The following table gives minimum direct gap and ionisation energy for each of 12 films that contain bismuth, as calculated at the PBE level in GPAW 26.7.0. The geometries were taken from an earlier relaxation with PBEsol.

```
crystal,crystal structure,film,minimum direct gap (eV),ionisation energy (eV)
Ga2BiSb(110),–,"9 Å, Sb at the surface",0.4,4.230
Ge2BiSbTe5(010),Cm,12.1 Å,0.5,4.343
NaBiSeS(11-20),R3m,6.1 Å,0.7,4.618
BiSbSe3(010),Cc,11.2 Å,0.9,4.656
Ga2InBiSb2(11-20),P3m1,4.5 Å,1.3,4.466
Y2ScBiN4(11-20),–,"8 Å, Bi at the surface",1.5,3.104
Bi2Sb2Te3S3(010),Cm,4.1 Å,1.5,4.700
AgBiS2(11-20),R-3m,8.3 Å,1.7,5.137
Na2BiSbS4(11-20),–,"8 Å, Sb at the surface",1.9,4.783
Bi2SeO2(101),I4/mmm,3.7 Å,1.9,4.767
BiSI(010),Pnma,4.2 Å,2.4,6.113
Na2YBiS4(11-20),–,"8 Å, Y at the surface",2.8,5.009
```

The largest minimum direct gap in the table belongs to Na2YBiS4(11-20), at 2.8 eV, and the smallest to Ga2BiSb(110), at 0.4 eV. When the crystals are compared pairwise, the one with the larger minimum direct gap mostly has the higher ionisation energy too.

Not every pair follows the rule. For Y2ScBiN4(11-20) the minimum direct gap is 1.5 eV and for NaBiSeS(11-20) it is 0.7 eV, yet the ionisation energy of Y2ScBiN4(11-20) (3.104 eV) is lower than that of NaBiSeS(11-20) (4.618 eV). Among the entries, 6 contain sulfur. Their mean minimum direct gap is 1.8 eV, compared with 1.1 eV for the rest.